The table lists the volume per atom and density of 8 crystals of two elements, calculated with PBE in VASP. Unlike the other columns, the mean atomic mass is fixed by the formula alone.

\begin{tabular}{lrrr}
\hline
crystal & volume per atom (Å³) & mean atomic mass (u) & density (g/cm³) \\
\hline
LiBe4 (C2/m) & 8.77 & 8.60 & 1.63 \\
Si2C (P3m1) & 12.86 & 22.73 & 2.94 \\
ScSi2 (I4/mmm) & 18.19 & 33.71 & 3.08 \\
Si3Sn2 (P-4m2) & 21.60 & 64.33 & 4.95 \\
Pr4Hg (P6/mmm) & 49.52 & 152.85 & 5.12 \\
In2S (P4/mmm) & 25.63 & 87.23 & 5.65 \\
Sb2Se3 (P4/mbm) & 24.76 & 96.09 & 6.44 \\
CoC (rock salt) & 7.99 & 35.47 & 7.37 \\
\hline
\end{tabular}

The volume per atom of Pr4Hg, 49.52 Å³, is the largest in the table, and that of CoC, 7.99 Å³, is the smallest. A higher mean atomic mass mostly goes with a larger volume per atom. An exception is CoC: its mean atomic mass is higher than that of Si2C (35.47 u against 22.73 u), yet its volume per atom is smaller (7.99 Å³ against 12.86 Å³).